Density of states near the Fermi level, mean nearest-neighbour distance and surface energy of selected films with (110) faces that contain niobium

For 6 films with (110) faces that contain niobium we give the density of states near the Fermi level, mean nearest-neighbour distance and surface energy. All values were computed with LDA using GPAW.

| crystal | crystal structure | film | DOS within 0.2 eV of the Fermi level (states/eV per atom) | mean nearest-neighbour distance (Å) | surface energy (J/m²) |
|---|---|---|---|---|---|
| TaNbWC3(110) | I4mm | 4.4 Å | 0.419 | 2.09 | 1.8 |
| NbNiSi(110) | half-Heusler | 7.9 Å | 0.441 | 2.35 | 2.2 |
| NbAs2(110) | C2/m | 9.3 Å | 0.449 | 2.57 | 1.6 |
| NbAlRu2(110) | P4/mmm | 6.5 Å | 0.761 | 2.57 | 2.7 |
| TiNbGa2(110) | Pmmm | 11.4 Å | 0.898 | 2.71 | 1.9 |
| Nb(110) | bcc | 11.5 Å | 1.319 | 2.74 | 2.4 |

There is a general tendency for the density of states near the Fermi level to increase with the mean nearest-neighbour distance.